Table of films that contain silicon with their work function and density of states near the Fermi level

Below you'll find work function and density of states near the Fermi level for 9 films that contain silicon. These are calculated values (vdW-DF-C09, run in SIESTA). For the geometries, I used structures that had already been relaxed with PBEsol, a different method.

| crystal | crystal structure | film | work function (eV) | DOS within 0.2 eV of the Fermi level (states/eV per atom) |
|---|---|---|---|---|
| Pt2SiGe(100) | Pmma | 9.8 Å | 4.858 | 0.187 |
| NiSi(001) | P2_13 | 8.9 Å | 4.751 | 0.312 |
| PdPtSiGe(110) | Pmc2_1 | 9.3 Å | 4.803 | 0.354 |
| CoNiSi4(11-20) | R-3m | 7.5 Å | 4.936 | 0.380 |
| CaMgSi(11-20) | P-6m2 | 11.4 Å | 3.336 | 0.545 |
| TiSi2(100) | Fddd | 9.5 Å | 3.801 | 0.549 |
| TaWSi4(100) | Cmmm | 6.9 Å | 4.222 | 0.712 |
| MoSiGe(110) | I4mm | 4.6 Å | 4.253 | 0.716 |
| Ti2SiGe(010) | Cmmm | 8.6 Å | 3.522 | 0.730 |

Of all the crystals listed, Ti2SiGe(010) has the highest density of states near the Fermi level and Pt2SiGe(100) the lowest density of states near the Fermi level: 0.730 states/eV per atom and 0.187 states/eV per atom, respectively. Broadly, the crystals with a larger work function are the ones with a lower density of states near the Fermi level, though there are exceptions. One exception is MoSiGe(110) compared with CaMgSi(11-20): the work function of MoSiGe(110) is larger (4.253 eV against 3.336 eV), but its density of states near the Fermi level is higher, at 0.716 states/eV per atom against 0.545 states/eV per atom.